The table below gives the calculated electron affinity and ionisation energy of 16 films with (110) faces, obtained with PBE in the unnamed code.

```
crystal       crystal structure                    film  electron affinity (eV)  ionisation energy (eV)
BP(110)             zinc blende                  11.3 Å                     5.3                     5.6
AlN(110)            zinc blende                  18.6 Å                     2.9                     5.6
GaP(110)            zinc blende                   5.8 Å                     4.9                     5.4
AlP(110)            zinc blende                  11.7 Å                     4.4                     5.7
InSb(110)           zinc blende                   7.0 Å                     4.3                     4.6
ZrGeTe4(110)             Cmc2_1                   3.9 Å                     3.8                     5.0
CaMgGe(110)        half-Heusler                  19.2 Å                     3.0                     3.7
SiGeO4(110)              C222_1                  15.2 Å                     4.1                     8.2
AlCuSe2(110)              I-42d                   6.0 Å                     4.7                     5.5
Li2S(110)          antifluorite                   6.1 Å                     2.2                     5.3
SnSe2(110)                I-42d                  17.8 Å                     5.0                     6.1
ZnGeP2(110)               I-42d                   9.7 Å                     4.6                     5.3
AlAs(110)           zinc blende                   4.1 Å                     3.7                     5.6
HfVO4(110)                    –   7 Å, O at the surface                     4.7                     4.7
In3As2P(110)                  –  13 Å, P at the surface                     4.5                     5.0
ZnS(110)            zinc blende                   3.9 Å                     3.3                     6.1
```

Of these crystals, SiGeO4(110) has the highest ionisation energy, at 8.2 eV, whilst CaMgGe(110) has the lowest ionisation energy, at 3.7 eV. We see no obvious link between ionisation energy and electron affinity in this set. The ionisation energy hardly separates GaP(110) (5.4 eV) from Li2S(110) (5.3 eV), yet their electron affinities are 4.9 eV and 2.2 eV.